The work function, density of states near the Fermi level and surface energy of 8 films with (111) faces were computed with r2SCAN in GPAW 26.7.0. The table collects the results.

| crystal | crystal structure | film | work function (eV) | DOS within 0.2 eV of the Fermi level (states/eV per atom) | surface energy (J/m²) |
|---|---|---|---|---|---|
| TaRu3(111) | Cu3Au type | 8.9 Å | 4.7 | 1.007 | 2.44 |
| Cu3Pt(111) | Cu3Au type | 10.6 Å | 5.0 | 0.344 | 1.59 |
| Rh(111) | fcc | 6.6 Å | 5.0 | 1.597 | 2.16 |
| Ru2P(111) | antifluorite | 9.5 Å | 4.8 | 1.256 | 1.88 |
| Pd(111) | fcc | 4.5 Å | 5.2 | 2.244 | 1.52 |
| Cr(111) | bcc | 11.4 Å | 4.2 | 0.935 | 3.88 |
| YGa3(111) | Cu3Au type | 12.2 Å | 3.9 | 0.330 | 0.95 |
| Al2Au(111) | antifluorite | 6.9 Å | 4.4 | 0.568 | 1.19 |

Of all entries, Pd(111) has the highest density of states near the Fermi level (2.244 states/eV per atom). YGa3(111) has the lowest (0.330 states/eV per atom). Where the density of states near the Fermi level is higher, the work function is usually larger too. Compare TaRu3(111) and Cu3Pt(111). The density of states near the Fermi level is 1.007 states/eV per atom for TaRu3(111) and 0.344 states/eV per atom for Cu3Pt(111). The work function of TaRu3(111), 4.7 eV, is nevertheless smaller than that of Cu3Pt(111), 5.0 eV.